# Crystals that contain tin, calculated maximum atomic spin moment, volume per atom and density

The following values of maximum atomic spin moment, volume per atom and density were calculated for 8 crystals that contain tin with PBEsol, using Quantum ESPRESSO. The mean atomic mass is not a calculated result but follows from the formula.

```
crystal             mean atomic mass (u)  max. spin moment of an atom (μB)  volume per atom (Å³)  density (g/cm³)
Fe13Sn3 (Pm-3m)                       68                             2.663                  12.6              8.9
Fe2SiSn (P-6m2)                       65                             1.399                  14.9              7.2
HfRuSn2O6 (P4/mmm)                    61                             0.587                  12.8              7.9
BaFeSn2O6 (P4/mmm)                    53                             3.640                  13.3              6.6
MnSnO3 (R-3)                          44                             4.029                  11.9              6.2
Mn2CdSnO6 (P-3m1)                     44                             2.877                  11.8              6.2
VSnO4 (Pmn2_1)                        39                             0.801                  12.1              5.3
TiNi4SnO8 (F-43m)                     38                             1.515                  10.5              6.0
```

Crystals with a higher mean atomic mass tend to have a higher density. The tendency does not hold for Fe2SiSn and HfRuSn2O6. Although Fe2SiSn has the higher mean atomic mass, 65 u compared with 61 u, its density of 7.2 g/cm³ is lower than the 7.9 g/cm³ of HfRuSn2O6. Fe2SiSn is less dense than HfRuSn2O6 because its atoms occupy more room (14.9 Å³ against 12.8 Å³). This outweighs its heavier atoms. Crystals that contain iron, 3 in number, average a density of 7.6 g/cm³. The rest average 6.3 g/cm³. The density ranges from 5.3 g/cm³ for VSnO4 to 8.9 g/cm³ for Fe13Sn3.